Calculations with PET-MAD-S 1.6 in UPET give the formation energy and density of the 11 crystals that contain sulfur shown in the table. These results say nothing about whether each crystal can be made, and some of the crystals are known only from calculations.

```
crystal	formation energy (eV/atom)	density (g/cm³)
Ti2P4S (P-6m2)	-0.1878	2.732
Cu3SbS4 (I-42m)	-0.3344	4.723
Zr2As3S12N (Pm)	-0.4647	2.953
SnPb4TeSeS3 (Imm2)	-0.5789	7.255
GaCuS2 (I-42d)	-0.7401	4.396
Zn2CdSeS2 (I-4m2)	-0.8960	4.761
AlCuS2 (I-42d)	-0.9940	3.496
TiCuS2 (P-3m1)	-1.0808	4.758
MgZn3SeS3 (Cm)	-1.1212	3.882
Li2CdSiS4 (I-42m)	-1.1556	2.867
K4TaNb3S12 (R3m)	-1.2313	3.519
```

Plotting the formation energy against the density for these entries gives no recognizable trend. The formation energy is highest for Ti2P4S and lowest for K4TaNb3S12, at -0.1878 eV/atom and -1.2313 eV/atom respectively. Although the density of Cu3SbS4 (4.723 g/cm³) nearly equals that of Zn2CdSeS2 (4.761 g/cm³), the formation energy differs clearly, -0.3344 eV/atom for Cu3SbS4 and -0.8960 eV/atom for Zn2CdSeS2.